For this part of the work we calculated the minimum direct gaps of 12 crystals of three elements, using TASK as implemented in GPAW 26.7.0, and the results are collected in the table below. We took the crystal structures as relaxed earlier with HSE06. The mean atomic mass in the table is not a result of the calculations but follows directly from the formula.

```
crystal          structure  mean atomic mass (u)  minimum direct gap (eV)
SrCaF4              P4/mmm                 33.95                     10.3
Ca2SiO4             I4/mmm                 24.61                      6.8
BaMoO4              I4_1/a                 49.55                      5.0
CaSnO3    cubic perovskite                 41.36                      4.6
NbInO4                P2/c                 45.29                      4.4
Mg5TeSe4              I4/m                 56.50                      3.9
Sr3PbO4              Pm-3m                 66.76                      2.5
BaCu2O2           I4_1/amd                 59.28                      2.1
NaAsSe2                R3m                 63.96                      1.9
GaCuTe2              I-42d                 97.12                      1.1
AgInTe2              I-42d                119.47                      1.1
ZnSnAs2              I-42d                 83.48                      0.8
```

Of all the entries, SrCaF4 shows the largest minimum direct gap, namely 10.3 eV, and ZnSnAs2 the smallest, namely 0.8 eV. Looking across the table, the minimum direct gap and the mean atomic mass mostly move in opposite directions, so that a larger minimum direct gap usually comes with a lower mean atomic mass. The comparison between AgInTe2 and ZnSnAs2 runs the other way. Although the minimum direct gap of AgInTe2 is larger, at 1.1 eV against 0.8 eV, its mean atomic mass is higher, at 119.47 u against 83.48 u. The 3 crystals that contain calcium have a mean minimum direct gap of 7.2 eV, against 2.5 eV for the remaining ones.